# Table of volume per atom and density for crystals that contain palladium

We consider 15 crystals that contain palladium. Their volume per atom and density were calculated with UPET at the PET-OMat-S level and are listed below. The mean atomic mass is included for reference. It is derived from the formula, not from the calculations.

| crystal | structure | mean atomic mass (u) | volume per atom (Å³) | density (g/cm³) |
|---|---|---|---|---|
| PdPb2 | I4/mcm | 173.61 | 24.5 | 11.8 |
| Gd2Pd2Pb | P4/mbm | 146.91 | 23.5 | 10.4 |
| Au3Pd3Sn2 | Pmm2 | 143.45 | 17.9 | 13.3 |
| AuPd3Sn2 | P-3m1 | 125.61 | 17.8 | 11.7 |
| HfPd3 | R-3m | 124.44 | 16.1 | 12.8 |
| LaInPd2 | P6_3/mmc | 116.64 | 22.4 | 8.6 |
| Ag3Pd3Sn2 | Pmm2 | 110.04 | 17.7 | 10.3 |
| Co2AuPdGe4 | Pm | 88.97 | 15.5 | 9.6 |
| Co3Ni3Pd4 | Cm | 77.86 | 12.8 | 10.1 |
| FeCoNi3Pd3 | P4mm | 76.26 | 12.7 | 9.9 |
| Fe2CoPd | P4/mmm | 69.26 | 12.7 | 9.1 |
| PdSi | P4/nmm | 67.25 | 14.4 | 7.7 |
| Co5Pd | P-6m2 | 66.85 | 11.7 | 9.5 |
| Fe7CoNi5Pd | P4mm | 60.70 | 11.4 | 8.8 |
| CoPd2RuSi8 | P4mm | 49.79 | 15.1 | 5.5 |

The volume per atom is largest for PdPb2, at 24.5 Å³, and smallest for Fe7CoNi5Pd, at 11.4 Å³. In general, a higher mean atomic mass goes together with a larger volume per atom. Compare FeCoNi3Pd3 with CoPd2RuSi8. The mean atomic mass is higher for FeCoNi3Pd3 (76.26 u, against 49.79 u), while the volume per atom of FeCoNi3Pd3 is smaller (12.7 Å³, against 15.1 Å³). Averaged over the 7 crystals that contain cobalt, the volume per atom is 13.1 Å³. For the remaining crystals the mean is 19.3 Å³.